Using SIESTA at the PW91 level, we obtain the volume per atom, formation energy and density of states near the Fermi level for 7 crystals that contain platinum. The table below summarizes them. The formula of each crystal fixes its mean atomic mass, so this column is not a computed result.

| crystal | structure | volume per atom (Å³) | formation energy (eV/atom) | mean atomic mass (u) | DOS within 0.2 eV of the Fermi level (states/eV per atom) |
|---|---|---|---|---|---|
| Nb2PtIrMo4 | Pm | 16.3 | -0.21 | 120 | 1.16 |
| Al4Ni3Cu2Pt | P3m1 | 14.2 | -0.45 | 61 | 0.52 |
| ZrHfPtP | P2_1/m | 18.3 | -1.15 | 124 | 0.48 |
| PtSi | Pnma | 15.6 | -0.63 | 112 | 0.25 |
| Cs2AuPtF6 | Fm-3m | 18.6 | -1.95 | 77 | 0.19 |
| Al3CuPt | P3m1 | 16.0 | -0.61 | 68 | 0.21 |
| FePt3 | Cu3Au type | 15.0 | -0.22 | 160 | 0.99 |

The density of states near the Fermi level spans a range from 0.19 states/eV per atom for Cs2AuPtF6 to 1.16 states/eV per atom for Nb2PtIrMo4. As a rule, though not without exception, the crystals with the higher formation energy also show the higher density of states near the Fermi level. Compare Al3CuPt with ZrHfPtP. The formation energy of Al3CuPt is higher (-0.61 eV/atom against -1.15 eV/atom), while its density of states near the Fermi level is lower (0.21 states/eV per atom against 0.48 states/eV per atom).